The table below holds 11 crystals that contain lithium. Its columns give the band gap and effective hole mass. The values come from calculations with mBJ in VASP 6.6.1. The atomic positions and cells had already been relaxed with PBE.

```
crystal      structure  band gap (eV)  hole mass (mₑ)
LiGaO2          Pna2_1           5.28            1.67
LiTaGeO5          Pnma           5.26            3.25
NaLiNb2O6           R3           3.92            4.00
CsLi2AuS2         C2/m           3.79            2.40
KLiTaNbO6           R3           3.47            2.04
LiCrO2            C2/m           3.27            2.75
CsLiAu2S2         C2/m           3.13            1.48
K2Li2HfTiN4      I-42m           3.02            1.37
Li3PSe2S2        P-42m           2.66            2.07
LiGaS2             R3m           2.49            0.75
Li6AgBiO6         R-3m           2.17            1.26
```

The largest effective hole mass in the table is that of NaLiNb2O6. The smallest is that of LiGaS2. Crystals with a larger effective hole mass mostly have a larger band gap as well. This is a tendency, not a strict rule. One exception is LiCrO2 against LiGaO2. LiCrO2 has the larger effective hole mass (2.75 mₑ against 1.67 mₑ). Yet its band gap is smaller: 3.27 eV against 5.28 eV. Consider the 6 crystals that contain oxygen. Their effective hole mass averages 2.50 mₑ. For all other crystals, the average is 1.61 mₑ.